# Calculated change in volume per atom, distance to the site's neighbours and maximum gap near the Fermi level of point defects in crystals that contain oxygen

Calculations with PBEsol in the unnamed plane-wave code gave the change in volume per atom, distance to the site's neighbours and maximum gap near the Fermi level of the 13 point defects in crystals that contain oxygen in this table.

```
crystal   crystal structure                      defect  change in volume (%)  mean distance to neighbours (Å)  max. gap near the Fermi level (eV)
HfSn3O8                C222  Si-doped, cell of 48 atoms                  -2.5                            1.859                                2.07
ScNbO4                 P2/c                     12.5% V                  -1.1                            1.918                                2.65
Bi2SeO2              I4/mmm  Li-doped, cell of 25 atoms                  -0.5                            2.050                                0.86
ZnO                wurtzite                    6.25% Al                  -0.1                            1.800                                0.76
Zr3TiO8               P-43m  Nb-doped, cell of 48 atoms                   0.4                            1.915                                3.41
BiSeO                I4/mmm   N-doped, cell of 30 atoms                   0.7                            2.287                                0.34
CdSnO3                  R-3  Sb-doped, cell of 40 atoms                   0.9                            2.030                                0.91
HfSnO4              P-42_1m  In-doped, cell of 24 atoms                   1.1                            2.151                                2.39
KPH2O4                 Fdd2  Si-doped, cell of 32 atoms                   2.6                            1.642                                5.40
BaSnO3     cubic perovskite                     4.17% S                   3.2                            2.306                                0.26
Ba2ZrO4              I4/mmm   S-doped, cell of 35 atoms                   4.2                            2.457                                2.74
LaTaO4               Cmc2_1                    6.25% Se                   4.8                            2.537                                2.31
LuYGa2O6               Imm2                    8.33% Cl                  11.1                            2.493                                2.54
```

Sorting by change in volume per atom does not sort the crystals by maximum gap near the Fermi level in any clear way. The maximum gap near the Fermi level ranges from 0.26 eV for BaSnO3 with 4.17% S to 5.40 eV for Si-doped KPH2O4.